## Computed lattice parameter a and density of states near the Fermi level for a set of crystals of space group P-3m1 that contain nitrogen

Here we compare 16 crystals of space group P-3m1 that contain nitrogen in terms of their lattice parameter a and density of states near the Fermi level. The values were computed with PBE, using VASP. The mean atomic mass is not a result of the calculations. It follows directly from the chemical formula.

| crystal | mean atomic mass (u) | a (Å) | DOS within 0.2 eV of the Fermi level (states/eV per atom) |
|---|---|---|---|
| HfWN2 | 98 | 2.94 | 0.218 |
| Zr2CrCN2 | 46 | 3.22 | 0.267 |
| TaW3N4 | 99 | 2.87 | 0.300 |
| Ti2CrCN2 | 31 | 3.02 | 0.300 |
| Zr2RuN3 | 54 | 3.29 | 0.347 |
| HfNb2CN2 | 67 | 3.18 | 0.362 |
| HfMo3N4 | 65 | 2.91 | 0.379 |
| HfW2N3 | 98 | 3.08 | 0.414 |
| TaWN2 | 98 | 2.89 | 0.415 |
| Nb2SiN3 | 43 | 2.86 | 0.430 |
| Ti2MoN3 | 39 | 2.99 | 0.525 |
| Ti4Cr2CN | 40 | 2.96 | 0.633 |
| V3CN2 | 32 | 2.92 | 0.696 |
| Zr4Mo2BN | 73 | 3.25 | 0.867 |
| Hf4Mo2BN | 116 | 3.19 | 0.939 |
| Zr4Mo2CN | 73 | 3.19 | 1.093 |

Of the crystals in the table, Zr2RuN3 has the largest lattice parameter a, at 3.29 Å, and Nb2SiN3 the smallest, at 2.86 Å. No clear connection between the density of states near the Fermi level and the lattice parameter a emerges from these data. For the 4 crystals that contain zirconium, the lattice parameter a averages 3.24 Å. The other crystals in the table average 2.98 Å.

Whether every crystal listed here can be made is not something these calculations can answer, and some are known only on paper.